Computed density, mean nearest-neighbour distance and formation energy, crystals of space group Pmc2_1

The table below gives calculated density, mean nearest-neighbour distance and formation energy for 14 crystals of space group Pmc2_1, obtained with PBE as implemented in VASP 6.6.1. Mean atomic masses are included for reference and are derived from the formulae, not from the calculations.

```
crystal   mean atomic mass (u)  density (g/cm³)  mean nearest-neighbour distance (Å)  formation energy (eV/atom)
Pt2SiGe                 122.72             12.6                               2.4493                       -0.55
Pt4Si3Ge                117.15             12.3                               2.4476                       -0.61
ZrTa3Si2                115.04             11.3                               2.6261                       -0.60
PdPtSiGe                100.55             10.5                               2.4806                       -0.52
GaInAs2                  83.60              5.2                               2.5376                       -0.27
Ta2NbC3                  81.81             11.2                               2.1602                       -0.16
Pd2SiGe                  78.39              8.2                               2.4839                       -0.47
CoIrSi2                  76.83              9.9                               2.3098                       -0.62
YTiCoNi                  63.60              6.3                               2.4941                       -0.21
Ni2SiGe                  54.53              7.0                               2.3193                       -0.38
TaVO5                    44.56              4.6                               1.7912                       -2.50
NbGaO4                   37.77              4.9                               1.9428                       -2.25
FeNiB2                   34.04              7.2                               1.9591                       -0.33
CaF2                     26.02              2.9                               2.2842                       -3.75
```

Sorting the table by density shows that the mean atomic mass is mostly higher where the density is higher, though not in every case. The trend does not hold for CoIrSi2 and GaInAs2. Although CoIrSi2 has the higher density of the two (9.9 g/cm³ versus 5.2 g/cm³), its mean atomic mass of 76.83 u is lower than that of GaInAs2 (83.60 u). With 26.596 Å³ per atom against 12.902 Å³, GaInAs2 is the less dense crystal, even though its atoms are heavier than those of CoIrSi2. The entries Ni2SiGe 7.0 g/cm³, Pd2SiGe 8.2 g/cm³, Pt2SiGe 12.6 g/cm³ differ in a single element, taken from successive rows of one group. Going down the group, the density increases each time. The values of density span from 2.9 g/cm³ (CaF2) up to 12.6 g/cm³ (Pt2SiGe).